Maximum gap near the Fermi level and maximum atomic spin moment of fluorine interstitials

The table lists 10 fluorine interstitials. For each, it gives the maximum gap near the Fermi level and maximum atomic spin moment. All values were calculated with r2SCAN in the unnamed plane-wave code. These calculations used fixed structures. They had been relaxed earlier with PBEsol.

```
crystal	crystal structure	defect	max. gap near the Fermi level (eV)	max. spin moment of an atom (μB)
MgMn4O6	P-1	F interstitial, cell of 34 atoms	0.6	3.9
Ca2Ti2MnO8	C2/m	F interstitial, cell of 27 atoms	2.2	2.3
MgF2	P4_2/mnm	F interstitial, cell of 25 atoms	6.0	0.5
Ba2ZrHfO6	P4/mmm	F interstitial, cell of 31 atoms	3.0	0.6
YNbO4	P2/c	F interstitial, cell of 25 atoms	3.8	0.2
Zr3HfS8	P1	F interstitial, cell of 25 atoms	0.4	0.2
K2TiF6	P-3m1	F interstitial, cell of 28 atoms	4.0	0.4
CdPtF6	R-3	F interstitial, cell of 33 atoms	2.7	0.2
LiAl10CuO16	P2/m	F interstitial, cell of 29 atoms	3.0	0.7
ZnGeO3	R-3	F interstitial, cell of 41 atoms	2.7	0.3
```

Compare the maximum atomic spin moment with the maximum gap near the Fermi level. No clear pattern appears.